The table below lists shear modulus and elastic constant C12 for 12 crystals of two elements. All values were calculated with PBEsol in the unnamed plane-wave code.

| crystal | shear modulus (GPa) | C12 (GPa) |
|---|---|---|
| VCu3 (P4/mmm) | 60.7 | 110.2 |
| TaCu (CsCl type) | 42.2 | 194.4 |
| PdPt3 (Cu3Au type) | 71.3 | 236.4 |
| W4Mo3 (I4/mmm) | 141.2 | 203.1 |
| MoO3 (ReO3 type) | 117.9 | 49.0 |
| GaCo (CsCl type) | 74.9 | 177.8 |
| RuSi (CsCl type) | 123.6 | 145.7 |
| Ni3N4 (Fd-3m) | 75.9 | 233.8 |
| GeC (P3m1) | 152.3 | 91.7 |
| Ti5Ni3 (P4/mmm) | 48.9 | 105.8 |
| Ti5Cu3 (P4/mmm) | 52.0 | 83.9 |
| Be2C (antifluorite) | 236.9 | 18.4 |

No clear trend links the shear modulus to the elastic constant C12 within this table. PdPt3 shows the highest elastic constant C12 in the table, at 236.4 GPa, while Be2C shows the lowest, at 18.4 GPa.